We calculated the minimum optical phonon frequency and mean nearest-neighbour distance of 8 crystals of three elements with PET-OMAD-S+D3(BJ). The runs were done in UPET. The table shows the results. Note on the mean atomic mass: it is taken from the formula. It was not calculated.

| crystal | structure | min. optical phonon at Γ (cm⁻¹) | mean atomic mass (u) | mean nearest-neighbour distance (Å) |
|---|---|---|---|---|
| WMoO4 | Cm | 191 | 57.30 | 2.013 |
| Hf2SN2 | P-3m1 | 121 | 83.41 | 2.221 |
| BeSnAs2 | I-42d | 70 | 69.39 | 2.319 |
| Mg2SiSe4 | spinel | 68 | 56.08 | 2.395 |
| Al2GaSb3 | P3m1 | 42 | 81.49 | 2.624 |
| H3C4N | P-1 | 34 | 8.13 | 1.165 |
| Ca2BrCl3 | P-6m2 | 29 | 44.40 | 2.638 |
| ScB7N8 | Amm2 | -304 | 14.54 | 1.475 |

Crystals with a higher mean atomic mass mostly have a higher minimum optical phonon frequency. Compare Al2GaSb3 and WMoO4. Al2GaSb3 has a higher mean atomic mass, 81.49 u against 57.30 u. Yet its minimum optical phonon frequency is lower, 42 cm⁻¹ against 191 cm⁻¹.

The largest value of the minimum optical phonon frequency is 191 cm⁻¹, for WMoO4. The smallest is -304 cm⁻¹, for ScB7N8. Mean minimum optical phonon frequency of the 3 crystals that contain nitrogen: -50 cm⁻¹. Mean minimum optical phonon frequency of the others: 80 cm⁻¹. Look at the sign of each phonon frequency. A negative sign marks an imaginary frequency, and the structure is then not stable in this form.